The table below lists the maximum zone-centre phonon frequency without LO shift and lattice parameter a of 12 crystals of space group P4/mmm that contain sulfur, calculated at the PBE level with SIESTA.

| crystal | max. phonon at Γ, no LO shift (cm⁻¹) | a (Å) |
|---|---|---|
| SrLi4S2Br2 | 477 | 4.487 |
| Cd2Hg2SO3 | 476 | 3.585 |
| Na4Mg2CS2 | 383 | 4.690 |
| YTiSO2 | 530 | 3.891 |
| MgCdS2 | 269 | 3.823 |
| CdHgS2 | 243 | 3.924 |
| ZnHgS2 | 277 | 3.824 |
| CdZnS2 | 274 | 3.780 |
| Na4Cd2CS2 | 310 | 4.765 |
| LaTiSO2 | 437 | 4.009 |
| MgHgS2 | 255 | 3.857 |
| Mg2SeS | 269 | 3.832 |

Comparing lattice parameter a with maximum zone-centre phonon frequency without LO shift across the table shows no obvious pattern.